The following data cover 17 films with (001) faces that contain oxygen. For each, the table gives the electron affinity, surface energy, mean nearest-neighbour distance and ionisation energy, calculated with PBE in Quantum ESPRESSO.

```
crystal,crystal structure,film,electron affinity (eV),surface energy (J/m²),mean nearest-neighbour distance (Å),ionisation energy (eV)
SiGeO4(001),P2_1/c,4.7 Å,3.98,0.7,1.6583,8.1
ZrSiO4(001),I4_1/a,13.3 Å,3.38,0.8,1.7441,7.4
YVO4(001),I4_1/a,5.7 Å,4.24,0.6,1.8130,7.3
GeO2(001),Pa-3,7.1 Å,6.37,1.1,1.8304,7.9
BiAsO4(001),I4_1/a,11.9 Å,4.85,0.4,1.8523,7.3
CaMoO4(001),I4_1/a,8.7 Å,4.18,0.4,1.8872,7.5
HfTiO4(001),C2/m,19.5 Å,5.35,1.1,1.9063,8.4
ScNbO4(001),I4_1/a,5.3 Å,3.38,0.6,1.9152,7.1
ScTaO4(001),P2/c,7.7 Å,3.46,1.3,1.9365,6.5
TaNO(001),C2/m,12.9 Å,4.35,1.1,1.9468,6.0
LaAsO3(001),P2_1/m,18.2 Å,2.36,0.4,1.9510,5.0
LaNbO4(001),I4_1/a,11.7 Å,2.99,0.6,1.9653,6.9
Y2HfO5(001),Cmcm,5.4 Å,1.52,1.3,2.0745,4.0
ZrO2(001),I4_1/amd,16.2 Å,2.83,1.1,2.0835,5.9
Mg2ZnO3(001),Immm,18.1 Å,2.92,2.0,2.0886,4.4
ZrSO(001),P2_13,8.6 Å,2.95,1.3,2.1717,5.0
LiInO2(001),I4_1/amd,9.5 Å,4.15,0.7,2.1767,5.2
```

Among these crystals the electron affinity is largest for GeO2(001) and smallest for Y2HfO5(001), with values of 6.37 eV and 1.52 eV. The electron affinity and the ionisation energy tend to go together here. Where the electron affinity is larger, the ionisation energy is mostly higher as well. One exception is TaNO(001). Its electron affinity is larger than that of ZrSiO4(001) (4.35 eV against 3.38 eV), yet its ionisation energy is lower (6.0 eV against 7.4 eV). Comparing BiAsO4(001) with SiGeO4(001) gives one more exception: BiAsO4(001) has a larger electron affinity, 4.85 eV against 3.98 eV, yet a lower ionisation energy, 7.3 eV against 8.1 eV. The electron affinity hardly differs between CaMoO4(001) and LiInO2(001), at 4.18 eV and 4.15 eV. Their ionisation energies, 7.5 eV and 5.2 eV, differ clearly.